**Calculated ionisation energy and electron affinity of films with (010) faces**

SIESTA calculations at the PBE level were carried out for 9 films with (010) faces, and the resulting ionisation energy and electron affinity are tabulated below. All crystal structures had first been relaxed with PBEsol before the values were calculated.

| crystal | crystal structure | film | ionisation energy (eV) | electron affinity (eV) |
|---|---|---|---|---|
| Au2O3(010) | Fdd2 | 6.4 Å | 6.3 | 6.217 |
| Zn2SeS(010) | Cm | 7.8 Å | 5.8 | 3.153 |
| LiAsSe2(010) | Cc | 10.8 Å | 5.1 | 4.258 |
| SnS(010) | Pnma | 8.0 Å | 5.0 | 3.956 |
| TiVO4(010) | Pc | 4.6 Å | 5.0 | 4.977 |
| CoAs2(010) | P2_1/c | 11.6 Å | 4.9 | 4.743 |
| Ge4Te2SeS(010) | Cm | 8.0 Å | 4.6 | 3.970 |
| MnSbS2Br(010) | C2/m | 5.7 Å | 4.5 | 4.396 |
| Pb2TeSe(010) | Pmc2_1 | 15.0 Å | 3.5 | 3.156 |

No systematic connection is found between the electron affinity and the ionisation energy of the crystals listed. The electron affinity of Zn2SeS(010) (3.153 eV) is nearly the same as that of Pb2TeSe(010) (3.156 eV), but the ionisation energy differs clearly: 5.8 eV against 3.5 eV.

A mean electron affinity of 3.634 eV is found for the 4 crystals that contain selenium, compared with 4.858 eV for the remainder. Among the crystals listed, Au2O3(010) has the largest electron affinity, at 6.217 eV, and Zn2SeS(010) the smallest, at 3.153 eV.